For 7 crystals that contain indium, the following table gives the bulk modulus and density as calculated with r2SCAN+rVV10 in the unnamed plane-wave code.

| crystal | structure | bulk modulus (GPa) | density (g/cm³) |
|---|---|---|---|
| In2Ag3BiO6 | C2/m | 121 | 7.592 |
| GaInP2 | P3m1 | 77 | 4.500 |
| In2CuAgSe4 | I-4 | 60 | 5.760 |
| AlInBiP | R3m | 56 | 5.578 |
| In2SbP | P3m1 | 55 | 5.310 |
| InAgSe2 | I-42d | 54 | 5.726 |
| InTe | P6_3/mmc | 23 | 5.602 |

We looked for a connection between the density and the bulk modulus in these data, but there is no clear one. Of all the crystals in the table, In2Ag3BiO6 has the highest density at 7.592 g/cm³, while GaInP2 has the lowest density at 4.500 g/cm³. If we split the table, the 3 crystals that contain silver come to a mean density of 6.359 g/cm³, against 5.248 g/cm³ for all others.

These results do not show whether each crystal can be made. Some of them exist only on paper so far.